## Crystals that contain palladium: density and mean nearest-neighbour distance

Here we compare 13 crystals that contain palladium. We calculate their density and mean nearest-neighbour distance with SevenNet-0, using SevenNet. The mean atomic mass does not come from the calculations. It follows from the formula.

```
crystal     structure  density (g/cm³)  mean atomic mass (u)  mean nearest-neighbour distance (Å)
BePdF6            R-3              4.3                  28.7                                 1.78
MgPdO2           R-3m              6.2                  40.7                                 2.16
Mn3PdN          Pm-3m              7.7                  57.0                                 2.13
BePd        CsCl type              8.4                  57.7                                 2.45
Pd4Se5S3           R3              6.6                  76.4                                 2.40
NiPdGe         P4/nmm              9.5                  79.2                                 2.41
MnPd        CsCl type              8.8                  80.7                                 2.71
In4Ni6AgPd       Pmm2              8.5                  85.5                                 2.54
NiCuPdSn         Pmmm              9.9                  86.8                                 2.67
PdPtSi2        Pmc2_1              9.7                  89.4                                 2.45
LiPd2Sn2       P4/nmm              6.9                  91.4                                 2.76
Pd2Ge        P6_3/mmc             10.3                  95.2                                 2.61
Co2PdPt          Pmmm             12.9                 104.8                                 2.65
```

The mean atomic mass and the mean nearest-neighbour distance mostly go up together in this table. The tendency fails for PdPtSi2 against MnPd: the mean atomic mass of PdPtSi2 is higher (89.4 u versus 80.7 u), and still its mean nearest-neighbour distance is smaller (2.45 Å versus 2.71 Å). We find a further counterexample in Pd2Ge and NiCuPdSn. The mean atomic mass of Pd2Ge is higher (95.2 u compared with 86.8 u), but the mean nearest-neighbour distance of Pd2Ge is smaller than that of NiCuPdSn, at 2.61 Å against 2.67 Å. We find the largest mean nearest-neighbour distance for LiPd2Sn2, at 2.76 Å, and the smallest mean nearest-neighbour distance for BePdF6, at 1.78 Å.